Calculated effective electron mass, mean nearest-neighbour distance and density of crystals that contain zinc

Calculated values (r2SCAN, VASP 6.6.1) of the effective electron mass, mean nearest-neighbour distance and density are tabulated for 7 crystals that contain zinc.

| crystal | structure | electron mass (mₑ) | mean nearest-neighbour distance (Å) | density (g/cm³) |
|---|---|---|---|---|
| ZnCdSnO4 | Pmma | 0.20 | 2.03 | 6.62 |
| ZnSnO3 | I4/mcm | 0.19 | 2.06 | 6.55 |
| ZnCd3Te4 | Cm | 0.10 | 2.75 | 5.65 |
| Zn3TeSe2 | P6_3mc | 0.13 | 2.48 | 5.41 |
| ZnSiSb2 | I-42d | 0.16 | 2.61 | 5.08 |
| Zn4SiGeO8 | I-4 | 0.31 | 1.77 | 4.95 |
| MgZnSeS | P3m1 | 0.21 | 2.43 | 3.67 |

The largest effective electron mass in the table is found for Zn4SiGeO8 (0.31 mₑ), the smallest for ZnCd3Te4 (0.10 mₑ). A larger effective electron mass tends to go with a smaller mean nearest-neighbour distance, though not in every case. ZnSiSb2 and Zn3TeSe2 run against this. ZnSiSb2 has the larger effective electron mass (0.16 mₑ against 0.13 mₑ), but its mean nearest-neighbour distance, 2.61 Å, is larger than the 2.48 Å of Zn3TeSe2. A mean effective electron mass of 0.23 mₑ is found for the 3 crystals that contain oxygen, against 0.15 mₑ for the rest.